We calculated the minimum direct gap, mean nearest-neighbour distance and formation energy of 10 crystals that contain potassium with SCAN. The calculations were run in VASP. The results are in the table. The mean atomic mass follows from the formula alone. It is not a result of the calculations.

<table>
<tr><th>crystal</th><th>minimum direct gap (eV)</th><th>mean nearest-neighbour distance (Å)</th><th>formation energy (eV/atom)</th><th>mean atomic mass (u)</th></tr>
<tr><td>K2ZnO2 (Immm)</td><td>0.777</td><td>2.2626</td><td>−1.331</td><td>35</td></tr>
<tr><td>K2MgO2 (Immm)</td><td>1.470</td><td>2.2621</td><td>−1.756</td><td>27</td></tr>
<tr><td>K3SbS4 (I-43m)</td><td>2.603</td><td>2.6590</td><td>−1.055</td><td>46</td></tr>
<tr><td>KNbO3 (P4mm)</td><td>2.713</td><td>2.1134</td><td>−2.727</td><td>36</td></tr>
<tr><td>KLaSn2O6 (P4/mmm)</td><td>2.786</td><td>2.1811</td><td>−2.443</td><td>51</td></tr>
<tr><td>KNbO3 (Amm2)</td><td>3.063</td><td>2.0950</td><td>−2.729</td><td>36</td></tr>
<tr><td>KZr2AlO6 (Amm2)</td><td>3.878</td><td>1.9581</td><td>−3.127</td><td>34</td></tr>
<tr><td>KLaZr2O6 (Pmm2)</td><td>4.023</td><td>2.1861</td><td>−3.582</td><td>46</td></tr>
<tr><td>KScZr2O6 (Amm2)</td><td>4.200</td><td>2.0928</td><td>−3.390</td><td>36</td></tr>
<tr><td>KScSiO4 (P6_3)</td><td>4.814</td><td>1.8485</td><td>−3.154</td><td>25</td></tr>
</table>

Crystals with a larger minimum direct gap mostly have a smaller mean nearest-neighbour distance. This is a trend, not a strict rule. KLaZr2O6 and KNbO3 (P4mm) go against this trend. The minimum direct gap of KLaZr2O6 is larger (4.023 eV against 2.713 eV). But its mean nearest-neighbour distance is larger (2.1861 Å against 2.1134 Å).